# Films that contain silicon, surface energy, mean nearest-neighbour distance and minimum direct gap

For 15 films that contain silicon, surface energy, mean nearest-neighbour distance and minimum direct gap were calculated with r2SCAN in VASP 6.6.1, and the table gives the results.

| crystal | crystal structure | film | surface energy (J/m²) | mean nearest-neighbour distance (Å) | minimum direct gap (eV) |
|---|---|---|---|---|---|
| ZrSiO4(110) | I4_1/amd | 9.4 Å | 1.42 | 1.715 | 4.85 |
| SiO2(110) | rutile | 8.9 Å | 1.55 | 1.729 | 4.39 |
| SiN2(001) | Pa-3 | 8.9 Å | 2.51 | 1.602 | 3.97 |
| SiGeO4(110) | I4_1md | 4.3 Å | 1.18 | 1.735 | 3.88 |
| SnSiO4(010) | P2_12_12 | 4.9 Å | 0.89 | 1.721 | 3.66 |
| MgSiN2(010) | Pna2_1 | 6.5 Å | 2.17 | 1.767 | 3.54 |
| SiGeN2O(010) | Cc | 8.5 Å | 2.01 | 1.677 | 2.88 |
| HfSiO4(010) | Cmmm | 6.6 Å | 1.19 | 1.816 | 2.70 |
| Ge2SiN4(010) | P2_1/m | 6.0 Å | 2.40 | 1.719 | 1.76 |
| TiSiO4(010) | Cmmm | 15.7 Å | 1.29 | 1.815 | 1.26 |
| TiSiC2(11-20) | P3m1 | 8.1 Å | 2.03 | 1.876 | 1.23 |
| CdSiSbN(11-20) | P3m1 | 5.9 Å | 0.50 | 2.020 | 1.16 |
| CdAg2SiTe4(100) | I-42m | 15.7 Å | 0.46 | 2.615 | 1.05 |
| AlSiP3(001) | Pnma | 12.1 Å | 0.75 | 2.240 | 0.88 |
| Mg2Si(110) | antifluorite | 4.5 Å | 0.83 | 2.667 | 0.85 |

Surface energy ranges from 0.46 J/m² for CdAg2SiTe4(100) to 2.51 J/m² for SiN2(001). Surface energy and mean nearest-neighbour distance tend to move in opposite directions in this table. TiSiC2(11-20) and SnSiO4(010) go against this tendency. The surface energy of TiSiC2(11-20) is 2.03 J/m² and that of SnSiO4(010) is 0.89 J/m², but the mean nearest-neighbour distance of TiSiC2(11-20), 1.876 Å, is larger than that of SnSiO4(010), 1.721 Å. Mean nearest-neighbour distance values of 1.767 Å for MgSiN2(010) and 1.715 Å for ZrSiO4(110) give another exception: the mean nearest-neighbour distance of MgSiN2(010) is larger, although its surface energy is higher (2.17 J/m² against 1.42 J/m²). Averaged over the 5 crystals that contain nitrogen, the surface energy is 1.92 J/m², against 1.16 J/m² for the rest.